# Crystals that contain chromium, with maximum atomic spin moments

This table holds calculated maximum atomic spin moments for 6 crystals that contain chromium. The method is PBE, and the program is VASP. The geometries come from an earlier relaxation with LDA, not from the method used for the values. Mean atomic mass comes straight from the formula, not from the calculations.

```
crystal           mean atomic mass (u)  max. spin moment of an atom (μB)
Cr2SeO (P-4m2)                    49.7                              2.79
TaCrC2 (R-3m)                     64.2                              1.70
TaNbCrC3 (I4mm)                   60.3                              1.88
MnCr2O4 (I4_1md)                  31.8                              4.17
Cr2As (P4/nmm)                    59.6                              1.33
CrS2 (I-42d)                      38.7                              2.01
```

Crystals with a higher mean atomic mass mostly have a smaller maximum atomic spin moment. Cr2SeO and CrS2 go against this. Cr2SeO has the higher mean atomic mass, 49.7 u to 38.7 u, while its maximum atomic spin moment of 2.79 μB is larger than the 2.01 μB of CrS2. The maximum atomic spin moment ranges from 1.33 μB for Cr2As up to 4.17 μB for MnCr2O4.